## Point defects in crystals that contain cadmium: maximum shift of a host atom, gap between filled and empty levels and defect formation energy

The table lists maximum shift of a host atom, gap between filled and empty levels and defect formation energy for 10 point defects in crystals that contain cadmium. All values were calculated with PBE in SIESTA.

<table>
<tr><th>crystal</th><th>crystal structure</th><th>defect</th><th>max. shift of a host atom (Å)</th><th>gap between filled and empty levels (eV)</th><th>defect formation energy (eV)</th></tr>
<tr><td>CdZnS2</td><td>P3m1</td><td>S vacancy (next to 3 Cd and 1 Zn), cell of 35 atoms</td><td>0.57</td><td>1.90</td><td>2.244</td></tr>
<tr><td>Cd4SeS3</td><td>P-43m</td><td>S-on-Se antisite, cell of 32 atoms</td><td>0.09</td><td>1.00</td><td>-0.161</td></tr>
<tr><td>CdS</td><td>zinc blende</td><td>Cd interstitial, cell of 33 atoms</td><td>0.22</td><td>0.83</td><td>2.568</td></tr>
<tr><td>Cd4Te2SeS</td><td>P3m1</td><td>Se vacancy, cell of 31 atoms</td><td>0.97</td><td>0.82</td><td>3.010</td></tr>
<tr><td>Zn2CdSeS2</td><td>P3m1</td><td>S vacancy (next to 1 Cd and 3 Zn), cell of 23 atoms</td><td>1.13</td><td>0.79</td><td>3.713</td></tr>
<tr><td>CdPb5TeS5</td><td>Cm</td><td>Pb vacancy (site 5 of 5), cell of 23 atoms</td><td>0.83</td><td>0.65</td><td>2.029</td></tr>
<tr><td>Zn2CdO3</td><td>P3m1</td><td>O vacancy (next to 4 Zn), cell of 23 atoms</td><td>0.28</td><td>0.42</td><td>4.029</td></tr>
<tr><td>CdF2</td><td>–</td><td>Cd vacancy, sheet, cell of 35 atoms</td><td>0.31</td><td>0.00</td><td>1.629</td></tr>
<tr><td>ZnCdO2</td><td>P3m1</td><td>Zn interstitial, cell of 37 atoms</td><td>0.28</td><td>0.00</td><td>1.194</td></tr>
<tr><td>ZnCd3S4</td><td>P3m1</td><td>Cd vacancy (site 2 of 3), cell of 31 atoms</td><td>0.22</td><td>0.00</td><td>3.913</td></tr>
</table>

In this set, the maximum shift of a host atom does not follow the defect formation energy in any clear way. At the top of the maximum shift of a host atom range is the S vacancy in Zn2CdSeS2, with 1.13 Å. At the bottom is the S-on-Se antisite in Cd4SeS3, with 0.09 Å. Of the crystals listed, 3 contain selenium. On average, their maximum shift of a host atom is 0.73 Å. For the others it is 0.39 Å.